We calculated the densities of states near the Fermi level of 9 crystals of three elements with PW91, using ABINIT. The table collects the results. Before these calculations, the structures had been relaxed with PBEsol. The column with the mean atomic mass needs no calculation. The formula fixes it.

| crystal | structure | mean atomic mass (u) | DOS within 0.2 eV of the Fermi level (states/eV per atom) |
|---|---|---|---|
| Si3GeC2 | P3m1 | 30 | 0.21 |
| CoSbO3 | P4mm | 46 | 0.48 |
| Ga2PN | P3m1 | 46 | 0.08 |
| NbMoN2 | I4_1/amd | 54 | 0.60 |
| NbMoN2 | P-6m2 | 54 | 0.45 |
| TaVN2 | P3m1 | 65 | 0.41 |
| Zr2HfN3 | P-3m1 | 67 | 0.30 |
| ZrHfC2 | P4/mmm | 73 | 0.14 |
| ZrHfSi2 | Pmmn | 81 | 0.41 |

The density of states near the Fermi level ranges from 0.08 states/eV per atom for Ga2PN up to 0.60 states/eV per atom for NbMoN2 (I4_1/amd). In this table the mean atomic mass and the density of states near the Fermi level show no clear relation.